The table lists the band gap, maximum zone-centre phonon frequency without LO shift, minimum optical phonon frequency and lattice parameter a of 7 crystals of space group I4/mcm that contain tellurium. All values were calculated with PBEsol in VASP 6.6.1.

| crystal | band gap (eV) | max. phonon at Γ, no LO shift (cm⁻¹) | min. optical phonon at Γ (cm⁻¹) | a (Å) |
|---|---|---|---|---|
| GaInTe2 | 0.000 | 219.28 | -41.8 | 8.262 |
| AlInTe2 | 0.000 | 329.69 | -35.2 | 8.324 |
| BaTe2 | 0.267 | 172.85 | -32.9 | 7.066 |
| NaScTe2 | 0.665 | 258.71 | 37.7 | 8.050 |
| KInTe2 | 0.909 | 183.53 | 46.6 | 8.561 |
| RbInTe2 | 1.021 | 183.03 | 42.8 | 8.770 |
| KAlTe2 | 1.615 | 335.80 | 59.5 | 8.505 |

Where the minimum optical phonon frequency is higher, the band gap is usually larger too. Compare KInTe2 with RbInTe2. The minimum optical phonon frequency is higher for KInTe2 (46.6 cm⁻¹ against 42.8 cm⁻¹). The band gap is smaller for KInTe2 (0.909 eV against 1.021 eV). This runs against the tendency.

Band gaps calculated with PBEsol are usually smaller than measured ones. The table lists imaginary phonon frequencies as negative numbers. Any negative entry therefore signals an imaginary mode. Such a mode tells us that the structure is not stable in this form.